Results for crystals of four elements: minimum optical phonon frequency and Debye temperature

The following 12 crystals of four elements were calculated with PBEsol in the unnamed plane-wave code, and the table gives their minimum optical phonon frequency and Debye temperature.

```
crystal      structure  min. optical phonon at Γ (cm⁻¹)  elastic Debye temperature (K)
ZrNb2VN4          P3m1                              112                          732.9
Ti2NbVN4          Cmmm                              108                          834.7
VMoSi2C4          P3m1                               97                          634.0
Sc2AlIn2N5        R-3m                               94                          648.8
Sr2HfTiO6         Amm2                               69                          481.9
Ga2CuPSe2        I-4m2                               60                          318.1
CdSn2Se2S         P3m1                               56                          231.2
ZnAlSbTe           R3m                               44                          250.4
CdPbAsP             Cc                               40                          202.9
Zn3TeSeS          P3m1                               30                          270.1
Ag2HgSiTe4       I-42m                               23                          160.8
Mg2Cd2HgTe5        R3m                               18                          159.6
```

The minimum optical phonon frequency and the Debye temperature broadly rise together: a higher minimum optical phonon frequency usually comes with a higher Debye temperature. A counterexample is CdSn2Se2S against Zn3TeSeS: its minimum optical phonon frequency is higher (56 cm⁻¹ against 30 cm⁻¹), but its Debye temperature of 231.2 K is lower than the 270.1 K of Zn3TeSeS.